Calculated outward shift of the neighbours, defect formation energy and maximum shift of a host atom for point defects in crystals that contain scandium

For 13 point defects in crystals that contain scandium, outward shift of the neighbours, defect formation energy and maximum shift of a host atom were computed with MACE-MPA-0+D3(BJ), using MACE 0.3.16, and are collected below.

```
crystal     crystal structure                                                                                         defect  mean outward shift of neighbours (Å)  defect formation energy (eV)  max. shift of a host atom (Å)
YScSi2O7                   C2                                                      O vacancy (site 2 of 4), cell of 32 atoms                                 -0.19                          6.51                           0.20
ScInN2                   P3m1                                                            Sc-on-In antisite, cell of 36 atoms                                 -0.08                         -3.69                           0.14
Sc2GaInO6                  R3                                              Ga-on-Sc antisite (site 1 of 2), cell of 40 atoms                                 -0.07                          4.40                           0.09
ScBiTeO2                 Fmm2                     Bi-on-Te antisite, −2% biaxial strain in the (110) plane, cell of 25 atoms                                  0.00                          1.74                           0.04
Sc2GaN3                 P-3m1  N vacancy (next to 3 Ga and 3 Sc), −0.5% biaxial strain in the (0001) plane, cell of 23 atoms                                  0.04                          2.99                           0.04
ScCl3                     R-3                         Sc vacancy, +1.5% biaxial strain in the (0001) plane, cell of 31 atoms                                  0.04                          0.60                           0.22
Sc2TaNbO8                  P2                                                     Sc vacancy (site 2 of 2), cell of 23 atoms                                  0.08                         14.21                           0.23
YSc2N3                   Pmmm                                                      N vacancy (site 1 of 4), cell of 23 atoms                                  0.10                          3.47                           0.15
ScAlO3                    R3c                                                                    O vacancy, cell of 39 atoms                                  0.13                          6.59                           0.20
Sc3AlIn2N6               P4mm                                                     Sc vacancy (site 2 of 3), cell of 47 atoms                                  0.15                          6.80                           0.25
ScNbPb2O6                Amm2                                                                   Pb vacancy, cell of 29 atoms                                  0.21                          3.52                           0.28
Sc2AlGaO6                  R3                                                                   Al vacancy, cell of 39 atoms                                  0.22                         11.90                           0.26
MgSc2S4                spinel                                                             Mg-on-S antisite, cell of 28 atoms                                  0.53                          4.20                           1.92
```

Crystals with a larger maximum shift of a host atom tend to have a larger outward shift of the neighbours as well, though not in every case. Compared with the N vacancy in Sc2GaN3, the O vacancy in YScSi2O7 has a larger maximum shift of a host atom, 0.20 Å against 0.04 Å, and nevertheless a smaller outward shift of the neighbours, -0.19 Å against 0.04 Å. Defect energies are for neutral defects, with atoms exchanged with the pure elements.